**Table: formation energy, volume per atom and bulk modulus of crystals that contain actinium**

Here are formation energy, volume per atom and bulk modulus for 6 crystals that contain actinium. None of these are measured. They were calculated with PBEsol in the unnamed code.

| crystal | structure | formation energy (eV/atom) | volume per atom (Å³) | bulk modulus (GPa) |
|---|---|---|---|---|
| Ac2ZnGe | Heusler | −0.420 | 28.15 | 52 |
| Ac4AsPH4Br2 | C2/m | −1.284 | 21.70 | 56 |
| Ac4Br3ClO4 | I4mm | −3.137 | 22.11 | 63 |
| Ac2ZnPb | Heusler | −0.350 | 31.67 | 46 |
| Ac2ZnHg | Heusler | −0.370 | 29.90 | 49 |
| Ac2ZnSn | Heusler | −0.443 | 30.80 | 49 |

Compare formation energy and bulk modulus. In most cases, the crystal with the higher formation energy has the lower bulk modulus. The tendency does not hold for Ac2ZnGe and Ac2ZnSn. The formation energy is −0.420 eV/atom for Ac2ZnGe and −0.443 eV/atom for Ac2ZnSn. The bulk modulus is 52 GPa for Ac2ZnGe and 49 GPa for Ac2ZnSn, so higher for Ac2ZnGe. The formation energy ranges from −3.137 eV/atom for Ac4Br3ClO4 to −0.350 eV/atom for Ac2ZnPb.